The table below lists the volume per atom and density of 17 elemental crystals, all calculated with PBE+D4 in VASP 6.6.1.

```
crystal  structure  volume per atom (Å³)  density (g/cm³)
C          diamond                  5.63              3.5
Ni             fcc                 10.57              9.2
P             Imma                 14.86              3.5
S              bcc                 15.05              3.5
Pt            Immm                 15.35             21.1
Mo             bcc                 15.46             10.3
W              fcc                 16.12             18.9
Ti             bcc                 16.89              4.7
Au             fcc                 17.30             18.9
Ge            Cmmm                 18.58              6.5
Mg             fcc                 22.68              1.8
Sc             bcc                 24.13              3.1
Sn        I4_1/amd                 27.17              7.3
Sb            Pmmn                 28.61              7.1
Br            Cmce                 30.85              4.3
Y              fcc                 31.44              4.7
Te          P3_121                 32.07              6.6
```

The highest density in the table belongs to Pt (21.1 g/cm³), the lowest to Mg (1.8 g/cm³). Between the volume per atom and the density there is no clear relation in this table.

Density follows directly from two quantities: the mean atomic mass and the volume per atom. Dividing the first, in u, by the second, in Å³, and multiplying by 1.6605 gives the density in g/cm³. S and Pt have nearly the same volume per atom (15.05 Å³ and 15.35 Å³), but clearly different values of density, 3.5 g/cm³ and 21.1 g/cm³.